# Poisson's ratio and bulk modulus for crystals that contain bismuth

Here we look at 15 crystals that contain bismuth. For each one, the table gives the Poisson's ratio and bulk modulus, calculated with PET-OMat-S using UPET.

```
crystal	Poisson's ratio	bulk modulus (GPa)
Ni2BiAs (P-6m2)	0.3796	106.5
Cd2Ge2Bi3P (C2)	0.3494	37.7
B8Bi3SbAs4 (I-4m2)	0.1847	100.9
Si3Bi4 (P-43m)	0.3025	35.6
Li6CoBi2 (P-62m)	0.2624	24.7
BaSrLi2Bi2 (P-3m1)	0.2089	26.3
Ni3Sn2Bi2 (Cm)	0.3294	84.9
Rb2Bi3 (Fmmm)	0.3403	17.8
Ga4In4Bi3SbAs4 (R3m)	0.2611	41.3
Y3ScPt4Bi4 (P-43m)	0.2993	90.3
GaTlBi2 (P3m1)	0.3094	29.9
ThBi3 (Cu3Au type)	0.3826	59.0
Li3Bi (Fm-3m)	0.2105	27.3
Cu2SnBi (P-6m2)	0.3313	72.8
LaPbBi2 (P4/mmm)	0.3500	49.6
```

Of all the crystals in the table, ThBi3 has the highest Poisson's ratio, 0.3826, and B8Bi3SbAs4 has the lowest, 0.1847. In this table, the Poisson's ratio and the bulk modulus are not related in any clear way. The Poisson's ratio is almost equal for Si3Bi4 (0.3025) and Y3ScPt4Bi4 (0.2993). Their bulk modulus, however, differs clearly, with 35.6 GPa for Si3Bi4 and 90.3 GPa for Y3ScPt4Bi4. We can split the table into two groups: 3 crystals that contain lithium, with a mean Poisson's ratio of 0.2273, and the rest, with a mean of 0.3183.